## Calculated net spin moment per atom and degree of spin polarisation near the Fermi level for crystals that contain nickel

For 9 crystals that contain nickel, net spin moment per atom and degree of spin polarisation near the Fermi level were calculated with LDA, using VASP. The results are collected below. Structure relaxation had been done beforehand with PBE.

```
crystal           net moment per atom (μB)  degree of spin polarisation (%)
MnNiTeSe (P3m1)                      0.819                            18.20
MnFeNi6 (P4/mmm)                     1.175                            28.30
Fe2Co3Ni3 (Pmmm)                     1.478                            51.82
Fe3Ni3Si2 (Pmmm)                     0.772                            57.98
FeNi3 (Pmmn)                         1.103                            61.61
Mn3Ni3SbP2 (P-6)                     0.740                            61.76
Fe4Co3Ni (Im-3m)                     2.062                            74.13
Ni5Pd3 (I4/mmm)                      0.564                            74.96
Fe5Ni3 (Im-3m)                       1.896                            76.62
```

The largest net spin moment per atom belongs to Fe4Co3Ni with 2.062 μB, the smallest net spin moment per atom to Ni5Pd3 with 0.564 μB. No consistent trend connects the net spin moments per atom to the degrees of spin polarisation near the Fermi level in this set. Fe4Co3Ni and Ni5Pd3 have nearly the same degree of spin polarisation near the Fermi level (74.13 % and 74.96 %) but clearly different net spin moments per atom (2.062 μB and 0.564 μB). Crystals that contain iron, 6 in number, average 1.414 μB in net spin moment per atom, compared with 0.708 μB for the rest.